Volume per atom, density and band gap for crystals that contain yttrium

The following 9 crystals that contain yttrium are listed with their volume per atom, density and band gap, as calculated in VASP 6.6.1 with PBE. The column of mean atomic mass follows directly from each formula.

```
crystal             volume per atom (Å³)  mean atomic mass (u)  density (g/cm³)  band gap (eV)
YSc2Al3O9 (Cmmm)                    9.94                    27             4.50           1.61
YAl4BN6 (P3m1)                     11.00                    24             3.67           2.75
YSc4Ga2InN8 (C222)                 11.84                    40             5.57           1.15
CaYGaO4 (I4mm)                     12.30                    38             5.07           3.78
YSc2InN4 (P4mm)                    12.82                    44             5.66           0.43
YAlBi2O6 (P4/mmm)                  13.64                    63             7.67           0.00
LiY3Ag2Pd2 (R-3m)                  23.41                    88             6.23           0.00
YAuTe2 (R3m)                       37.20                   135             6.04           0.00
Ba2YInTe5 (Cmc2_1)                 37.33                   124             5.52           0.71
```

In most cases, the larger the band gap, the lower the density. Against the tendency: band gap 1.15 eV for YSc4Ga2InN8 and 0.71 eV for Ba2YInTe5, density 5.57 g/cm³ and 5.52 g/cm³. The density of YSc4Ga2InN8 is thus higher despite its larger band gap.